Ran 9 crystals of space group R3m in CP2K with LDA. The table lists the resulting minimum direct gap, transverse speed of sound and elastic constant C13.

| crystal | minimum direct gap (eV) | transverse speed of sound (km/s) | C13 (GPa) |
|---|---|---|---|
| GaBN2 | 3.497 | 5.2 | 119.28 |
| AlBP2 | 1.604 | 5.3 | 53.10 |
| Ga7AsP6 | 1.244 | 3.5 | 41.08 |
| AlInCdO4 | 1.117 | 2.4 | 134.85 |
| CdTe | 0.693 | 1.6 | 30.71 |
| AlInAs2 | 0.549 | 2.7 | 36.20 |
| AsPTe2Se | 0.423 | 2.2 | 24.80 |
| GeSnTeSe | 0.273 | 2.2 | 29.63 |
| AlIn3Sb3P | 0.272 | 2.2 | 29.80 |

Elastic constant C13 and minimum direct gap tend to rise together here. There are exceptions. One case that does not fit: AlInCdO4 against AlBP2. The elastic constant C13 of AlInCdO4 is higher (134.85 GPa against 53.10 GPa). Its minimum direct gap is smaller (1.117 eV against 1.604 eV). Largest value of minimum direct gap is for GaBN2 (3.497 eV). Smallest is for AlIn3Sb3P (0.272 eV).